We calculated formation energy, bulk modulus, mean nearest-neighbour distance and maximum zone-centre phonon frequency without LO shift for 9 crystals of space group Cm with MACE-MPA-0+D3(BJ), running MACE 0.3.16. The values follow. Whether every crystal here can actually be made is not shown by calculations of this kind. Some exist only on paper.

| crystal | formation energy (eV/atom) | bulk modulus (GPa) | mean nearest-neighbour distance (Å) | max. phonon at Γ, no LO shift (cm⁻¹) |
|---|---|---|---|---|
| Bi2I3Br3 | −0.94 | 7.55 | 2.9639 | 160 |
| Sn3Se4S2 | −0.45 | 29.84 | 2.6427 | 290 |
| Bi3SbTe5Se | −0.24 | 34.86 | 3.0227 | 167 |
| Bi2Sb2Te4SeS | −0.25 | 37.49 | 2.9561 | 208 |
| Bi2Sb4Te9 | −0.18 | 38.08 | 3.0462 | 171 |
| Cd4HgTe5 | −0.30 | 38.60 | 2.8328 | 148 |
| Al3Ga2Sb2As3 | −0.25 | 67.93 | 2.4920 | 344 |
| HfIn2GeO7 | −2.28 | 109.04 | 1.8978 | 882 |
| ScAlO3 | −3.38 | 134.96 | 1.8818 | 803 |

At the ends of the bulk modulus range stand Bi2I3Br3, with 7.55 GPa, and ScAlO3, with 134.96 GPa. A larger mean nearest-neighbour distance tends to go with a lower bulk modulus, with some exceptions. An exception is Bi2Sb4Te9. Its mean nearest-neighbour distance, 3.0462 Å, is larger than that of Sn3Se4S2, 2.6427 Å, but its bulk modulus, 38.08 GPa, is higher than the 29.84 GPa of Sn3Se4S2. Averaged over the 4 crystals that contain bismuth, the bulk modulus is 29.50 GPa, against 76.07 GPa for the rest.